**Calculated minimum direct gap, electron affinity and ionisation energy of films with (110) faces**

The table lists the minimum direct gap, electron affinity and ionisation energy of 10 films with (110) faces, calculated with r2SCAN in VASP 6.6.1. All calculations use structures relaxed beforehand with PBE.

```
crystal	crystal structure	film	minimum direct gap (eV)	electron affinity (eV)	ionisation energy (eV)
SiO2(110)	I-4	18.8 Å	4.3	4.139	8.454
Ba2YTaO6(110)	Fm-3m	12.0 Å	2.9	2.541	5.424
MgO(110)	rock salt	10.5 Å	2.6	2.271	4.850
SiC(110)	zinc blende	15.5 Å, H-capped	2.1	3.198	5.255
BaSe(110)	rock salt	18.9 Å	2.1	2.055	4.054
AlAs(110)	zinc blende	8.1 Å	2.0	4.177	5.663
GeSnO4(110)	I4_1md	9.4 Å	2.0	6.413	8.413
CuInS2(110)	I-42d	7.9 Å	0.9	4.337	5.218
PtSnSe4(110)	Imma	10.9 Å	0.6	5.256	5.753
ZnO(110)	rock salt	10.7 Å	0.4	4.948	5.209
```

The largest electron affinity belongs to GeSnO4(110) (6.413 eV), the smallest to BaSe(110) (2.055 eV). A larger minimum direct gap tends to go with a smaller electron affinity in this table. The tendency does not hold between SiO2(110) and BaSe(110): the minimum direct gap is 4.3 eV for SiO2(110) and 2.1 eV for BaSe(110), but the electron affinity is 4.139 eV for SiO2(110) and 2.055 eV for BaSe(110), so SiO2(110) has the larger electron affinity.